**Table of volume per atom and density for crystals that contain silicon**

The table below holds the volume per atom and density for 10 crystals that contain silicon. All values are computed with rigid-ion Morse in LAMMPS 22 Jul 2025.

```
crystal     structure  volume per atom (Å³)  density (g/cm³)
ZrSiO4         P4/mmm                   9.8              5.2
ZrSiO4         I4_1/a                   9.9              5.1
Si3SnO8          C2/m                   9.2              5.0
Mg2SiSn2O8       C2/m                  11.6              4.9
SiSn3O8          C2/m                  11.0              6.4
Ti2SiGeO8        Immm                   9.7              4.6
CaSiSnO5         C2/c                  12.5              4.4
ZrSiO4           Fmmm                  25.1              2.0
SiGeO4             P2                  14.4              3.2
SiGe3O8          P3m1                  19.8              2.6
```

Most crystals with a higher density come out with a smaller volume per atom. SiSn3O8 has a higher density than Si3SnO8 (6.4 g/cm³ against 5.0 g/cm³), yet its volume per atom is larger (11.0 Å³ against 9.2 Å³). Compared with Si3SnO8, SiSn3O8 is denser although its volume per atom is larger. Density equals the mean atomic mass divided by the volume per atom, and the mean atomic mass of SiSn3O8 is 42.68 u, against 27.58 u for Si3SnO8. That explains it. Of all the crystals here, SiSn3O8 has the highest density (6.4 g/cm³) and ZrSiO4 (Fmmm) the lowest density (2.0 g/cm³). Averaged over the 4 crystals that contain tin, the density is 5.2 g/cm³. For the rest it is 3.8 g/cm³.

Not every crystal here is known to be makeable. The calculations do not settle this, and some of the structures exist only on paper.